Calculations with rev-vdW-DF2, run in VASP, provide the mean nearest-neighbour distance and density of states near the Fermi level of the 14 sheets that contain niobium below.

```
crystal                        form  mean nearest-neighbour distance (Å)  DOS within 0.2 eV of the Fermi level (states/eV per atom)
NbCrSe2S2              single layer                                 2.43                                                      0.451
NbW3S8                 single layer                                 2.42                                                      0.354
Nb2PdSe3S3             single layer                                 2.45                                                      0.192
NbWTe2S2               single layer                                 2.53                                                      0.765
NbW3SeS7                   2 layers                                 2.43                                                      0.333
TaNbPdS6                   2 layers                                 2.41                                                      0.158
NbW3Se4S4              single layer                                 2.46                                                      0.437
NbS2         turned 180°, S over Nb                                 2.48                                                      0.908
NbSe2                      4 layers                                 2.61                                                      0.924
Nb2CS2                 single layer                                 2.34                                                      0.299
NbCrTe4                single layer                                 2.72                                                      0.506
NbSnSe4                single layer                                 2.63                                                      0.452
NbTeSe      turned 180°, Se over Nb                                 2.67                                                      1.044
HfNbTe2Se2             single layer                                 2.70                                                      0.556
```

The density of states near the Fermi level ranges from 0.158 states/eV per atom for TaNbPdS6 to 1.044 states/eV per atom for NbTeSe. The density of states near the Fermi level and the mean nearest-neighbour distance mostly rise together: a higher density of states near the Fermi level usually comes with a larger mean nearest-neighbour distance.

One exception involves NbSe2 and NbCrTe4. The density of states near the Fermi level of NbSe2 (0.924 states/eV per atom) exceeds that of NbCrTe4 (0.506 states/eV per atom), while its mean nearest-neighbour distance (2.61 Å) is smaller than that of NbCrTe4 (2.72 Å). NbW3S8 and Nb2PdSe3S3 also break the tendency. The density of states near the Fermi level of NbW3S8 is higher (0.354 states/eV per atom against 0.192 states/eV per atom), but its mean nearest-neighbour distance is smaller, at 2.42 Å against 2.45 Å. The 4 crystals that contain tellurium have a mean density of states near the Fermi level of 0.718 states/eV per atom, the others a mean of 0.451 states/eV per atom.